# Table: band gaps, crystals that contain yttrium

Table of band gaps, calculated with optB88-vdW in SIESTA, covering 10 crystals that contain yttrium. Mean atomic mass comes straight from the formula, not from the calculations. Not all of these crystals need be possible to make. The calculations do not settle that, and some exist only on paper.

```
crystal	structure	mean atomic mass (u)	band gap (eV)
YTl	CsCl type	146.64	0.0
Y3Zn2Tl	P-3m1	100.31	0.0
Y4PTe3	Pm-3m	96.17	0.0
Y2Mg3Ag5	Amm2	79.01	0.0
Y2CoAg	P4/mmm	86.15	0.0
YTaBr7Cl	P1	86.46	1.3
YTaBr7F	P1	84.82	1.4
RbYS2	R-3m	59.62	2.2
YAlO3	cubic perovskite	32.78	2.9
LiYH2F2	R3m	22.64	3.5
```

There is a general tendency here for a larger band gap to go with a lower mean atomic mass. Against the trend, YTaBr7Cl has a mean atomic mass of 86.46 u, higher than the 79.01 u of Y2Mg3Ag5, even though its band gap of 1.3 eV is larger than the 0.0 eV of Y2Mg3Ag5.